## Volume per atom, effective electron mass and band gap in crystals of space group I4_1/amd, calculated values

For 8 crystals of space group I4_1/amd, the table gives the volume per atom, effective electron mass and band gap as calculated with SCAN using VASP.

```
crystal  volume per atom (Å³)  electron mass (mₑ)  band gap (eV)
NaReS4                   27.6                0.65           0.47
TlReS4                   29.8                0.67           0.82
AgReS4                   25.5                2.61           1.40
SnO2                     13.6                0.24           2.24
LiInO2                   10.8                0.30           2.50
ZrO2                     14.3                0.64           4.48
HfO2                     13.7                0.60           5.02
SiO2                      8.5                0.42           7.16
```

- In most cases, a crystal with a larger volume per atom also has a larger effective electron mass.
- One exception is SnO2. It has a larger volume per atom than SiO2, 13.6 Å³ against 8.5 Å³, but a smaller effective electron mass, 0.24 mₑ against 0.42 mₑ.
- The volume per atom ranges from 8.5 Å³ for SiO2 to 29.8 Å³ for TlReS4.